Mean nearest-neighbour distance and surface energy computed for films with (110) faces

The table below lists the mean nearest-neighbour distance and surface energy of 9 films with (110) faces, calculated with EAM in LAMMPS.

| crystal | crystal structure | film | mean nearest-neighbour distance (Å) | surface energy (J/m²) |
|---|---|---|---|---|
| Ni(110) | fcc | 9.8 Å | 2.453 | 1.98 |
| AlNi(110) | CsCl type | 12.0 Å | 2.442 | 1.89 |
| AgPb(110) | CsCl type | 12.9 Å | 3.042 | 0.55 |
| Fe3Co(110) | Fm-3m | 8.0 Å | 2.439 | 1.61 |
| Co2Ag(110) | I4/mmm | 7.5 Å | 2.500 | 1.46 |
| TaWMo(110) | Fmm2 | 5.3 Å | 2.663 | 2.61 |
| Ru(110) | fcc | 6.7 Å | 2.674 | 2.90 |
| WMo(110) | Cmme | 6.4 Å | 2.672 | 2.77 |
| TiMo4(110) | I4/m | 15.0 Å | 2.721 | 2.60 |

At one end of the mean nearest-neighbour distance range stands AgPb(110) with 3.042 Å. At the other end stands Fe3Co(110) with 2.439 Å. Knowing the surface energy of a crystal in this table says little about its mean nearest-neighbour distance.